For 19 crystals that contain manganese, the net spin moments per atom were computed at the WC level with FLEUR MaX-R8.1. The values are given in the table. The crystal structures had been relaxed with PBEsol before these calculations. Values of the mean atomic mass were taken from the formula of each crystal rather than from the calculations.

\begin{tabular}{lrrr}
\hline
crystal & structure & mean atomic mass (u) & net moment per atom (μB) \\
\hline
MnPt7 & Cmmm & 178 & 0.53 \\
MnHg2Pb2 & Fmmm & 174 & 0.54 \\
MnPt & P4/mmm & 125 & 0.00 \\
MnIr & P4/mmm & 124 & 0.00 \\
TaMnSi2Pb2 & C2/m & 118 & 0.56 \\
MnFe2Ni2Pt3 & Cmmm & 109 & 1.41 \\
Mn2NiAuSb2 & R3m & 102 & 1.47 \\
MnCoGe2 & P6/mmm & 65 & 0.41 \\
Mn2ZnNi4Ge & C2/m & 60 & 0.99 \\
MnCo4Ni3 & P-4m2 & 58 & 1.38 \\
MnCo & CsCl type & 57 & 1.99 \\
MnFe3 & Fm-3m & 56 & 1.76 \\
Mn6AlGa & P4/mmm & 53 & 0.72 \\
VMnAsP & P3m1 & 53 & 0.39 \\
MnCoS2 & R-3m & 44 & 1.11 \\
MnS & R-3m & 43 & 0.00 \\
MnCr2S4 & C2/m & 41 & 0.15 \\
MnFeO3 & R3c & 32 & 1.40 \\
MnO2 & Pnnm & 29 & 0.00 \\
\hline
\end{tabular}

The mean atomic mass and the net spin moment per atom did not follow each other in any evident way. For the 3 crystals that contain iron, the mean net spin moment per atom came to 1.52 μB. For the remaining crystals it came to 0.64 μB.